**The formation energy, density, transverse speed of sound and longitudinal speed of sound of crystals that contain oxygen from calculation**

Gathered in the table are 15 crystals that contain oxygen, together with their formation energy, density, transverse speed of sound and longitudinal speed of sound as calculated with the unnamed plane-wave code using r2SCAN.

| crystal | formation energy (eV/atom) | density (g/cm³) | transverse speed of sound (km/s) | longitudinal speed of sound (km/s) |
|---|---|---|---|---|
| MgO (rock salt) | -2.9720 | 3.602 | 6.1 | 9.8 |
| Sc2GeO5 (C2/c) | -3.1277 | 3.967 | 4.1 | 7.8 |
| MgZnGe4O10 (Amm2) | -1.8720 | 5.279 | 3.8 | 7.5 |
| ZrO2 (I4_1/amd) | -3.6993 | 4.750 | 2.9 | 7.1 |
| MoO3 (P4/nmm) | -2.0410 | 4.204 | 4.2 | 7.0 |
| YSc3O6 (Pmn2_1) | -3.6795 | 4.801 | 3.4 | 6.7 |
| GaInO3 (R-3) | -1.9264 | 6.941 | 3.4 | 6.7 |
| Ba2AlOsO6 (Fm-3m) | -2.5404 | 7.877 | 3.6 | 6.3 |
| BaLaZr2O6 (Fm-3m) | -3.4627 | 6.306 | 3.0 | 6.2 |
| Ge2N2O (Cmc2_1) | -0.6555 | 4.554 | 3.8 | 6.2 |
| In2O3 (R-3c) | -1.8301 | 7.231 | 3.1 | 6.1 |
| LiNbO3 (R-3) | -2.7671 | 4.409 | 3.0 | 5.7 |
| LiAgO (I4/mmm) | -1.1228 | 5.492 | 2.2 | 4.4 |
| Li2Ag2SO (Immm) | -0.9295 | 4.482 | 1.4 | 3.7 |
| LiReO4 (Fd-3m) | -1.9453 | 5.235 | 1.5 | 3.3 |

Taken together, the entries show the transverse speed of sound growing with the longitudinal speed of sound in most cases, so that a higher longitudinal speed of sound mostly goes with a higher transverse speed of sound. One pair that goes against it is ZrO2 and Ge2N2O. Although ZrO2 has the higher longitudinal speed of sound, 7.1 km/s compared with 6.2 km/s, its transverse speed of sound of 2.9 km/s is lower than the 3.8 km/s of Ge2N2O. The highest longitudinal speed of sound in the set belongs to MgO (9.8 km/s), and the lowest to LiReO4 (3.3 km/s). Averaged over the 4 crystals that contain lithium, the longitudinal speed of sound is 4.3 km/s, while the other crystals average 7.0 km/s.